Calculated band gap and effective electron mass of crystals of space group R3m

The table below gives the band gap and effective electron mass of 9 crystals of space group R3m, which I calculated with AM05 in VASP. Before these calculations, I relaxed all structures with r2SCAN.

```
crystal      band gap (eV)  electron mass (mₑ)
AlGa2In2P5           0.896               0.103
KLiNb2O6             2.545               0.826
Al3In2As3P2          0.869               0.089
Y2MgP2Br2            1.196               0.387
ScAlSb2O6            3.270               0.533
CsKNb2O6             2.792               1.459
SiC                  1.842               0.346
RbKNb2O6             2.451               0.919
Y2CdP2Br2            0.390               0.208
```

Crystals with a larger effective electron mass mostly have a larger band gap as well. RbKNb2O6 goes against this. Its effective electron mass is larger than that of ScAlSb2O6 (0.919 mₑ against 0.533 mₑ), yet its band gap is smaller (2.451 eV against 3.270 eV). Band gaps calculated with AM05 are usually smaller than measured ones.